FLEUR MaX-R8.1 was used to calculate the density of states near the Fermi level, net spin moment per atom and degree of spin polarisation near the Fermi level of 11 crystals that contain manganese with LDA (VWN), and the results were entered in the table. Structural relaxation had been carried out earlier with a different method, PBE.

```
crystal   structure  DOS within 0.2 eV of the Fermi level (states/eV per atom)  net moment per atom (μB)  degree of spin polarisation (%)
Ti2MnFe      P4/mmm                                                        0.8                      0.07                            14.03
MnSi          P2_13                                                        0.8                      0.40                            23.89
MnIr         P4/mmm                                                        1.1                      0.51                            12.77
Mn3AsC        Pm-3m                                                        1.0                      0.53                            10.93
Mn3GeC        Pm-3m                                                        0.7                      0.57                            37.09
MnNi2Sn     Heusler                                                        0.7                      0.99                            27.40
MnFeNi2        Pmmm                                                        1.1                      1.81                            27.07
Mn3Co2Ni     P4/mmm                                                        0.9                      2.11                            54.10
GdMn2Ge2     I4/mmm                                                        0.7                      2.17                            24.10
MnTe      rock salt                                                        0.8                      2.20                            30.80
MnPd      CsCl type                                                        0.6                      2.23                            42.51
```

The table showed a tendency for crystals of larger net spin moment per atom to have a higher degree of spin polarisation near the Fermi level. Compared with Mn3GeC, GdMn2Ge2 had a larger net spin moment per atom, 2.17 μB against 0.57 μB, but a lower degree of spin polarisation near the Fermi level, 24.10 % against 37.09 %, contrary to the tendency. The largest net spin moment per atom was calculated for MnPd, at 2.23 μB, and the smallest net spin moment per atom for Ti2MnFe, at 0.07 μB.